### Crystals that contain gallium: minimum direct gap and minimum optical phonon frequency

The table below lists the minimum direct gap and minimum optical phonon frequency of 17 crystals that contain gallium. All values were calculated with AM05 in SIESTA.

```json
[
  {"crystal": "Ga2SbP", "structure": "P-4m2", "minimum direct gap (eV)": 0.169, "min. optical phonon at Γ (cm⁻¹)": 69},
  {"crystal": "AlGaInAs3", "structure": "P3m1", "minimum direct gap (eV)": 0.261, "min. optical phonon at Γ (cm⁻¹)": 45},
  {"crystal": "GaInAsP", "structure": "Pmm2", "minimum direct gap (eV)": 0.322, "min. optical phonon at Γ (cm⁻¹)": 68},
  {"crystal": "YGaP2", "structure": "P-4m2", "minimum direct gap (eV)": 0.346, "min. optical phonon at Γ (cm⁻¹)": 61},
  {"crystal": "Sc2GaInS6", "structure": "P-3m1", "minimum direct gap (eV)": 0.489, "min. optical phonon at Γ (cm⁻¹)": 28},
  {"crystal": "AlGaAu2S4", "structure": "I-4", "minimum direct gap (eV)": 0.538, "min. optical phonon at Γ (cm⁻¹)": -29},
  {"crystal": "GaInP2", "structure": "R3m", "minimum direct gap (eV)": 0.692, "min. optical phonon at Γ (cm⁻¹)": 64},
  {"crystal": "Ga2AsP", "structure": "R3m", "minimum direct gap (eV)": 0.918, "min. optical phonon at Γ (cm⁻¹)": 71},
  {"crystal": "Mg2GaAgTe4", "structure": "I-42m", "minimum direct gap (eV)": 1.224, "min. optical phonon at Γ (cm⁻¹)": 39},
  {"crystal": "Ga2CS", "structure": "R3m", "minimum direct gap (eV)": 1.410, "min. optical phonon at Γ (cm⁻¹)": 98},
  {"crystal": "GaCuO2", "structure": "P6_3/mmc", "minimum direct gap (eV)": 1.563, "min. optical phonon at Γ (cm⁻¹)": 43},
  {"crystal": "Ga2O3", "structure": "R3m", "minimum direct gap (eV)": 1.757, "min. optical phonon at Γ (cm⁻¹)": 120},
  {"crystal": "YGaN2", "structure": "P-4m2", "minimum direct gap (eV)": 1.768, "min. optical phonon at Γ (cm⁻¹)": 159},
  {"crystal": "Ga2CdO4", "structure": "I-4", "minimum direct gap (eV)": 1.771, "min. optical phonon at Γ (cm⁻¹)": 102},
  {"crystal": "Na2AlGaS4", "structure": "I-4", "minimum direct gap (eV)": 3.170, "min. optical phonon at Γ (cm⁻¹)": 95},
  {"crystal": "GaBN2", "structure": "P3m1", "minimum direct gap (eV)": 3.396, "min. optical phonon at Γ (cm⁻¹)": 259},
  {"crystal": "GaBN2", "structure": "P-4m2", "minimum direct gap (eV)": 3.587, "min. optical phonon at Γ (cm⁻¹)": 339}
]
```

At the top end, the minimum optical phonon frequency of GaBN2 (P-4m2) was 339 cm⁻¹. At the bottom end was AlGaAu2S4, with a minimum optical phonon frequency of -29 cm⁻¹. I found that a larger minimum direct gap usually went together with a higher minimum optical phonon frequency.

An exception to this was Mg2GaAgTe4: its minimum direct gap (1.224 eV) was larger than that of Ga2SbP (0.169 eV), but its minimum optical phonon frequency (39 cm⁻¹) was lower than that of Ga2SbP (69 cm⁻¹). The 3 crystals that contain nitrogen had a mean minimum optical phonon frequency of 252 cm⁻¹, while the mean for the remaining crystals was 62 cm⁻¹.

When the phonon calculation gave an imaginary frequency, we wrote it in the table as a negative value. This indicated that the structure was not stable in the form we used.